**Calculated lattice parameter c, volume per atom, density and band gap of crystals of space group Pc that contain phosphorus**

Below are the lattice parameter c, volume per atom, density and band gap of 6 crystals of space group Pc that contain phosphorus, as calculated using PBE in the unnamed code.

```
crystal      c (Å)  volume per atom (Å³)  density (g/cm³)  band gap (eV)
TaNbP2      6.1737                  15.9              8.7            0.0
Ta2AsP      6.2595                  16.7             11.6            0.0
Cd2Sn2AsP3  8.5280                  27.1              4.8            0.0
TaBiP4O10   6.7675                  15.5              4.5            1.4
TaSbP4O10   6.7648                  15.4              4.0            1.7
TaAsP4O10   6.6242                  15.1              3.7            1.9
```

The band gap decreases steadily down the group: TaAsP4O10 1.9 eV, TaSbP4O10 1.7 eV, TaBiP4O10 1.4 eV. Crystals whose band gap is larger mostly show a lower density. The 3 crystals that contain oxygen have a mean band gap of 1.7 eV, against 0.0 eV for the remainder. With PBE, calculated band gaps tend to fall below measured values.